**Distance to the site's neighbours and change in volume per atom calculated for point defects in crystals that contain silicon**

The 14 point defects in crystals that contain silicon in the table below were treated with MACE-MPA-0 in MACE 0.3.16, and their calculated distance to the site's neighbours and change in volume per atom are listed.

| crystal | crystal structure | defect | mean distance to neighbours (Å) | change in volume (%) |
|---|---|---|---|---|
| Si4Ge3Sn | P3m1 | Sb-doped, cell of 32 atoms | 2.613 | -0.19 |
| SiGe | Cmc2_1 | 6.25% Ga, +2.4% biaxial strain in the (10-10) plane | 2.469 | 0.22 |
| SiGe5N8 | I-4 | Sb-doped, cell of 28 atoms | 2.016 | 3.13 |
| Si7C | P-43m | N-doped, cell of 32 atoms | 1.783 | -1.89 |
| Mo3Si | Pm-3n | Ga-doped, cell of 32 atoms | 2.780 | 0.47 |
| TiTaSi2 | Immm | As-doped, +1% biaxial strain in the (010) plane, cell of 32 atoms | 2.887 | 0.99 |
| Si4Ge3C | R3m | P-doped, cell of 32 atoms | 1.880 | -0.55 |
| Si4SnC5 | R3m | Sb-doped, cell of 70 atoms | 2.128 | 1.47 |
| Sr2Si | Pnma | 12.5% P | 3.390 | -0.39 |
| TaSiC2 | P3m1 | N-doped, cell of 36 atoms | 2.086 | -0.78 |
| Si3Ge4Sn | Pmm2 | 25% As | 2.585 | 0.39 |
| SiO2 | rutile | F-doped, +1% biaxial strain in the (001) plane, cell of 24 atoms | 1.969 | 1.30 |
| Si2Ge | Cm | In-doped, cell of 24 atoms | 2.562 | 2.92 |
| CoNiSi4 | R-3m | Ru-doped, cell of 24 atoms | 2.412 | 2.20 |

- The data show no consistent trend linking the distance to the site's neighbours to the change in volume per atom.
- Values of the change in volume per atom range from -1.89 % for N-doped Si7C to 3.13 % for Sb-doped SiGe5N8.
- Averaged over the 4 crystals that contain carbon, the change in volume per atom is -0.44 %. For the other crystals the mean is 1.10 %.